Crystals that contain sulfur: shear modulus, band gap and Poisson's ratio

VASP 6.6.1 calculations at the PBEsol level were carried out for 9 crystals that contain sulfur, and the resulting shear modulus, band gap and Poisson's ratio are tabulated below.

```
crystal	structure	shear modulus (GPa)	band gap (eV)	Poisson's ratio
Li3TaS4	P-43m	7	3.171	0.2605
HfTiSe2S2	C2	8	1.286	0.2513
Li2HgSiTe3S	Cm	12	0.712	0.3276
Ba2Se3S	P1	13	0.607	0.3416
AlInS2	Pmn2_1	22	1.655	0.2129
RbCu4S3	P4/mmm	23	0.000	0.3061
PdPtS2	I4_122	26	0.000	0.4052
Be3HgSeS3	P3m1	42	1.139	0.2737
NiAsS	P2_13	68	0.000	0.2767
```

Where the Poisson's ratio is higher, the band gap is, as a rule, smaller. Against this trend, the band gap of Li2HgSiTe3S (0.712 eV) is larger than that of NiAsS (0.000 eV), even though the Poisson's ratio of Li2HgSiTe3S (0.3276) is higher than that of NiAsS (0.2767). Ba2Se3S and RbCu4S3 also depart from the tendency. Although a higher Poisson's ratio is found for Ba2Se3S (0.3416 against 0.3061), its band gap is larger, with 0.607 eV against 0.000 eV for RbCu4S3.